Here I have collected Fermi velocity and maximum zone-centre phonon frequency without LO shift for 9 crystals of space group I4/mmm. All values were calculated with r2SCAN, using GPAW 26.7.0.

```
crystal	mean Fermi velocity (×10⁵ m/s)	max. phonon at Γ, no LO shift (cm⁻¹)
HfAu2	3.25	145.1
Zr2Cd	3.59	178.2
Hf2Cd	3.84	149.7
Hf2Cu	3.95	162.7
LaB2	5.62	1121.9
NbH	5.67	1692.6
LaC2	7.57	1691.4
ZnCu2	11.49	198.4
AlAu2	12.40	194.5
```

There is a tendency for Fermi velocity and maximum zone-centre phonon frequency without LO shift to go up together, with some exceptions. AlAu2 and NbH go against this tendency. AlAu2 has the higher Fermi velocity (12.40 ×10⁵ m/s against 5.67 ×10⁵ m/s), yet its maximum zone-centre phonon frequency without LO shift is lower (194.5 cm⁻¹ against 1692.6 cm⁻¹).

Of all entries, NbH shows the highest maximum zone-centre phonon frequency without LO shift (1692.6 cm⁻¹) and HfAu2 the lowest (145.1 cm⁻¹). Among the 3 crystals that contain hafnium, the mean maximum zone-centre phonon frequency without LO shift is 152.5 cm⁻¹, compared with 846.2 cm⁻¹ for the remaining ones.